## Table of density, minimum optical phonon frequency, maximum zone-centre phonon frequency without LO shift and lattice parameter c for crystals with the hcp structure

The table below lists the density, minimum optical phonon frequency, maximum zone-centre phonon frequency without LO shift and lattice parameter c of 8 crystals with the hcp structure, calculated with PBE+rVV10L in VASP.

```json
[
  {"crystal": "Ge", "density (g/cm³)": 6.29, "min. optical phonon at Γ (cm⁻¹)": 19, "max. phonon at Γ, no LO shift (cm⁻¹)": 126.2, "c (Å)": 4.830},
  {"crystal": "Pb", "density (g/cm³)": 11.16, "min. optical phonon at Γ (cm⁻¹)": 27, "max. phonon at Γ, no LO shift (cm⁻¹)": 72.3, "c (Å)": 5.790},
  {"crystal": "Sn", "density (g/cm³)": 7.26, "min. optical phonon at Γ (cm⁻¹)": 29, "max. phonon at Γ, no LO shift (cm⁻¹)": 104.0, "c (Å)": 5.474},
  {"crystal": "Re", "density (g/cm³)": 20.80, "min. optical phonon at Γ (cm⁻¹)": 76, "max. phonon at Γ, no LO shift (cm⁻¹)": 114.2, "c (Å)": 4.476},
  {"crystal": "Mg", "density (g/cm³)": 1.77, "min. optical phonon at Γ (cm⁻¹)": 128, "max. phonon at Γ, no LO shift (cm⁻¹)": 253.9, "c (Å)": 5.151},
  {"crystal": "Al", "density (g/cm³)": 2.71, "min. optical phonon at Γ (cm⁻¹)": 133, "max. phonon at Γ, no LO shift (cm⁻¹)": 296.1, "c (Å)": 4.789},
  {"crystal": "Os", "density (g/cm³)": 22.25, "min. optical phonon at Γ (cm⁻¹)": 163, "max. phonon at Γ, no LO shift (cm⁻¹)": 215.5, "c (Å)": 4.341},
  {"crystal": "Ru", "density (g/cm³)": 12.38, "min. optical phonon at Γ (cm⁻¹)": 197, "max. phonon at Γ, no LO shift (cm⁻¹)": 258.5, "c (Å)": 4.266}
]
```

Crystals with a higher minimum optical phonon frequency tend to have a smaller lattice parameter c. The trend does not hold for every pair. Sn has the higher minimum optical phonon frequency (29 cm⁻¹ against 19 cm⁻¹), yet its lattice parameter c is larger than that of Ge (5.474 Å against 4.830 Å). At one end of the lattice parameter c range stands Pb with 5.790 Å. At the other end stands Ru with 4.266 Å.